We calculated the formation energy, electronic permittivity and static permittivity of 15 crystals that contain sodium with PBEsol, using VASP, and the results are collected in the table.

```
crystal            formation energy (eV/atom)  electronic relative permittivity  static relative permittivity
Na2Be3S4 (P-6m2)                      -0.9371                               3.8                             7
K3NaTe2O6 (P-3)                       -1.5427                               3.1                             9
Na3AsS4 (P-43m)                       -0.7237                               2.3                             3
NaTi2BiO6 (R3)                        -2.5311                               6.7                            72
Na2SbPN4 (I-4)                        -0.3353                               4.9                            11
Na4H3Cl (Pm-3m)                       -0.5524                               3.0                            28
NaLi2As (Heusler)                     -0.5964                               7.9                            16
NaNbO3 (R-3)                          -2.6061                               4.0                            14
KNa3I4 (Pm-3m)                        -1.4414                               3.3                             8
Na3LiBr4 (P-43m)                      -1.5941                               2.5                             4
NaLiH2 (P4/mmm)                       -0.2661                               3.6                            74
Cs2NaBr3 (P-3m1)                      -1.7873                               2.8                             7
Na2PdH4 (I4/mmm)                      -0.2750                               3.6                             7
KNaZrN2 (P-4m2)                       -0.4761                               5.8                            24
Na3BrCl2 (I4/mmm)                     -1.7747                               2.7                             6
```

As a rule, though not a strict one, the crystals with a higher electronic permittivity are also those with a higher static permittivity. Na2Be3S4 does not fit this tendency: its electronic permittivity is higher than that of Na4H3Cl (3.8 against 3.0), yet its static permittivity is lower (7 against 28). The highest electronic permittivity in the table belongs to NaLi2As, at 7.9, and the lowest to Na3AsS4, at 2.3.

These results say nothing about whether every crystal here can be made, and some of them exist only on paper.